Values of substitution energy, change in volume per atom and distance to the site's neighbours for point defects in crystals that contain silicon

Calculated substitution energy, change in volume per atom and distance to the site's neighbours are given here for 12 point defects in crystals that contain silicon. The method is MACE-MPA-0, and the program is MACE.

```
crystal  crystal structure                      defect  substitution energy (eV)  change in volume (%)  mean distance to neighbours (Å)
ZnSiO3                 R3m  In-doped, cell of 35 atoms                       0.3                  2.06                             2.19
Si2GeN4                 P1  In-doped, cell of 28 atoms                       2.4                  2.82                             2.06
TiTaSi4               C2/m  Ni-doped, cell of 36 atoms                       0.0                 -0.16                             2.58
Si3Sn                  R3m   B-doped, cell of 28 atoms                       1.1                 -3.42                             2.18
MgSiN2              Pna2_1  Sb-doped, cell of 32 atoms                       4.7                  4.23                             2.00
Si5GeN8                 Pm   C-doped, cell of 42 atoms                       2.7                  0.74                             1.79
NiSi2             fluorite  Sc-doped, cell of 24 atoms                       1.8                  4.48                             2.63
SiGe2C               P-4m2   P-doped, cell of 32 atoms                      -0.3                  0.06                             2.34
Si4SnC5                 Cm  Ge-doped, cell of 30 atoms                       1.2                  0.99                             2.00
TaSiC2                P3m1   N-doped, cell of 32 atoms                      -1.9                 -0.69                             2.02
Si2Ge                   Cm  In-doped, cell of 24 atoms                       1.0                  2.92                             2.56
CoNiSi4             P4/mmm  Ag-doped, cell of 24 atoms                       3.5                  3.76                             2.54
```

The table shows a tendency. As the substitution energy grows, the change in volume per atom mostly grows as well. Compare C-doped Si5GeN8 with In-doped Si2Ge. The substitution energy of C-doped Si5GeN8 is higher: 2.7 eV against 1.0 eV. The change in volume per atom of C-doped Si5GeN8 is smaller: 0.74 % against 2.92 %. Of the crystals in the table, Sb-doped MgSiN2 has the highest substitution energy, at 4.7 eV. The lowest substitution energy belongs to N-doped TaSiC2, at -1.9 eV. Each defect is neutral. Atoms added or removed are taken from or given to the pure elements.